This table holds calculated values, not measured ones: the minimum direct gap, mean nearest-neighbour distance and electron affinity of 11 films with (11-20) faces, obtained with PBEsol in GPAW.

| crystal | crystal structure | film | minimum direct gap (eV) | mean nearest-neighbour distance (Å) | electron affinity (eV) |
|---|---|---|---|---|---|
| AlN(11-20) | wurtzite | 9.3 Å | 3.034 | 1.850 | 2.9 |
| Hg3Te2Se(11-20) | P3m1 | 4.5 Å | 1.260 | 2.670 | 3.9 |
| ZnCdSeS(11-20) | P3m1 | 6.1 Å | 2.100 | 2.356 | 3.9 |
| AlSb(11-20) | – | 11 Å, Sb at the surface | 1.302 | 2.645 | 4.0 |
| ZnCdTeSe(11-20) | R3m | 8.6 Å | 1.496 | 2.500 | 4.0 |
| LiGaS2(11-20) | P3m1 | 7.6 Å | 1.987 | 2.252 | 4.1 |
| AlInSbP(11-20) | R3m | 8.5 Å | 1.157 | 2.469 | 4.1 |
| Si2GeSnC2(11-20) | P3m1 | 3.5 Å | 0.933 | 1.937 | 4.2 |
| Ge2TeS(11-20) | R3m | 6.0 Å | 0.625 | 2.486 | 4.2 |
| Al2InP3(11-20) | P3m1 | 5.9 Å | 0.574 | 2.373 | 5.0 |
| Al2GaAs3(11-20) | P3m1 | 6.0 Å | 0.442 | 2.451 | 5.1 |

I find the largest electron affinity for Al2GaAs3(11-20), 5.1 eV, and the smallest for AlN(11-20), 2.9 eV. A larger minimum direct gap usually goes with a smaller electron affinity here. The tendency does not hold for LiGaS2(11-20) and Hg3Te2Se(11-20). The minimum direct gap of LiGaS2(11-20) is 1.987 eV and that of Hg3Te2Se(11-20) is 1.260 eV, but the electron affinity of LiGaS2(11-20), 4.1 eV, is larger than the 3.9 eV of Hg3Te2Se(11-20).